For 12 crystals of three elements, we calculate the volume per atom, Grüneisen parameter and Debye temperature with PBEsol, running the calculations in VASP 6.6.1, and collect the results in the table below. One column, the mean atomic mass, stands apart: the formula determines it, not the calculations.

| crystal | structure | volume per atom (Å³) | Grüneisen parameter at 300 K | elastic Debye temperature (K) | mean atomic mass (u) |
|---|---|---|---|---|---|
| TiAl3N4 | Pm-3m | 8.653 | 1.76 | 1087 | 23 |
| Ti2MoB6 | R-3m | 8.412 | 1.47 | 1072 | 29 |
| ZrHf3C4 | Pm-3m | 12.339 | 1.60 | 578 | 84 |
| ZrSiS | P4/nmm | 16.604 | 1.51 | 562 | 50 |
| Nb2SiAs | P6_3/mmc | 17.127 | 1.47 | 448 | 72 |
| LaIrSi3 | I4mm | 17.785 | 1.51 | 385 | 83 |
| LaY3S4 | Pm-3m | 21.456 | 1.84 | 353 | 67 |
| Zn4SeO3 | P-43m | 14.028 | 0.83 | 336 | 49 |
| ScAuSn | half-Heusler | 22.050 | 1.69 | 276 | 120 |
| MgHgS2 | P3m1 | 24.004 | 0.28 | 209 | 72 |
| SrIF | P4/nmm | 26.133 | 0.60 | 188 | 78 |
| KAuF4 | I4/mcm | 17.176 | 1.24 | 183 | 52 |

The Debye temperature ranges from 183 K for KAuF4 up to 1087 K for TiAl3N4. Crystals with a higher Debye temperature mostly have a smaller volume per atom. Compare ScAuSn with KAuF4. The Debye temperature is higher for ScAuSn, 276 K against 183 K, and still the volume per atom of ScAuSn is larger: 22.050 Å³ against 17.176 Å³.